Table of mean nearest-neighbour distance and band gap for sheets that contain selenium

For 14 sheets that contain selenium, the table gives the mean nearest-neighbour distance and band gap as we calculate them with PBE, using GPAW.

```
crystal     mean nearest-neighbour distance (Å)  band gap (eV)
Ti2TeSeS2                                2.5011           0.00
HfTiSe4                                  2.6049           0.00
Ti2TeSe2S                                2.5284           0.00
SnPbTeSe                                 2.8587           0.69
ScNbSe6                                  2.5575           0.00
In6Se5S                                  2.6430           1.48
ReWSeS3                                  2.4211           0.00
CuSe                                     2.4510           0.00
HfSnTe2Se2                               2.7587           0.00
Y3Se4                                    2.8197           0.00
Mo4Te5Se3                                2.6206           1.19
B2SeC                                    1.7456           0.60
ReMoSe4                                  2.5230           0.00
Hf4Te7Se                                 2.8221           0.00
```

In this table, mean nearest-neighbour distance and band gap show no clear relation. We find nearly the same mean nearest-neighbour distance for SnPbTeSe and Y3Se4, 2.8587 Å and 2.8197 Å, while their values of band gap, 0.69 eV and 0.00 eV, differ clearly.